For 7 crystals of space group Imma, I calculated the band gaps with PBE0@PBE in GPAW. The results are in the table below. Before these calculations, the structures were relaxed with PBEsol. Unlike the other columns, the mean atomic mass is taken from the formula rather than from the calculations.

```
crystal,mean atomic mass (u),band gap (eV)
PtSnS4,74,2.26
Hf2SiN4,63,2.89
BaSnO3,61,3.32
SrSnO3,51,4.14
SrZrO3,45,6.25
Ge2SiN4,33,4.29
NaAlH2CO5,14,7.92
```

Of the crystals in the table, NaAlH2CO5 has the largest band gap, at 7.92 eV, and PtSnS4 has the smallest band gap, at 2.26 eV. The mean atomic mass and the band gap tend to move in opposite directions: crystals with a higher mean atomic mass mostly show a smaller band gap. An exception can be seen in SrZrO3, whose mean atomic mass (45 u) is higher than that of Ge2SiN4 (33 u), while its band gap (6.25 eV) is larger than that of Ge2SiN4 (4.29 eV).